My calculations with PBEsol in Quantum ESPRESSO gave the density and volume per atom of the 14 crystals that contain tungsten shown in the table. The column with the mean atomic mass only depends on the formula, so it is not a calculated result.

```
crystal     structure  mean atomic mass (u)  density (g/cm³)  volume per atom (Å³)
VWC2           P4/mmm                    65           11.212                  9.58
Hf3Nb2WN6        Cmmm                    82           12.635                 10.83
W2SiGeO8         Cmmm                    50            8.372                  9.86
Re6WMo          P-6m2                   175           19.543                 14.84
W2Mo3            R-3m                   131           13.747                 15.84
TaW14Mo         I-42m                   178           18.489                 16.00
VWC2            P-6m2                    65            9.605                 11.19
W2MoSi3Ge3       I4mm                    85           10.034                 14.08
TaWN2             P-6                    98           14.794                 11.02
W2Si3C5         I-4m2                    51            7.500                 11.34
WSi2SnO8        I-4m2                    41            6.245                 10.79
VWMoSi6          Fmm2                    55            7.051                 13.06
TaWMo            Amm2                   154           15.860                 16.08
WMoSi4         P4/mmm                    65            8.161                 13.30
```

The volume per atom ranges from 9.58 Å³ for VWC2 (P4/mmm) to 16.08 Å³ for TaWMo. When I compared the volume per atom with the mean atomic mass, a larger volume per atom was most of the time linked to a higher mean atomic mass. An example that breaks the pattern is VWMoSi6 compared with Hf3Nb2WN6. Its volume per atom (13.06 Å³) is larger than that of Hf3Nb2WN6 (10.83 Å³), and still its mean atomic mass (55 u) is lower than the 82 u of Hf3Nb2WN6.